### Computed estimated Vickers hardness and longitudinal speed of sound of crystals that contain aluminium

For 14 crystals that contain aluminium, the estimated Vickers hardness and longitudinal speed of sound given below were computed with UPET at the PET-OMAD-S level.

```
crystal             estimated Vickers hardness (GPa)  longitudinal speed of sound (km/s)
AlIn3Sb4 (P3m1)                                  3.2                               3.631
AlBAs2 (P-4m2)                                   7.9                               6.105
AlGa2InP4 (P-42m)                                5.8                               5.692
Al3Ga2BN6 (P3m1)                                11.1                               8.340
AlIn3As4 (P-4m2)                                 3.9                               4.149
Al3GaSb4 (P-4m2)                                 4.3                               4.323
AlIn2SbAs2 (I-4m2)                               3.5                               3.988
Al3GaSb2AsP (Pm)                                 4.8                               4.987
Al2Ga4PN5 (P3m1)                                12.2                               7.344
Al5InAsP5 (R3)                                   5.7                               6.442
Al2BSb2As (P3m1)                                 5.2                               4.938
Al2Ga2InAs5 (Imm2)                               4.9                               4.726
Al6Sb2AsP3 (P3m1)                                4.9                               5.702
AlGa2In3As6 (P31m)                               4.4                               4.344
```

- Among the crystals considered, Al2Ga4PN5 has the highest estimated Vickers hardness (12.2 GPa), while AlIn3Sb4 has the lowest (3.2 GPa).
- In general, the estimated Vickers hardness is higher where the longitudinal speed of sound is higher, although the relation is not strict.
- One departure from the trend concerns Al3GaSb2AsP and Al2Ga2InAs5: the longitudinal speed of sound of Al3GaSb2AsP is higher (4.987 km/s versus 4.726 km/s), yet its estimated Vickers hardness (4.8 GPa) is lower than that of Al2Ga2InAs5 (4.9 GPa).

Whether all of these crystals can actually be made is not determined by calculations of this type, and some exist only in theory.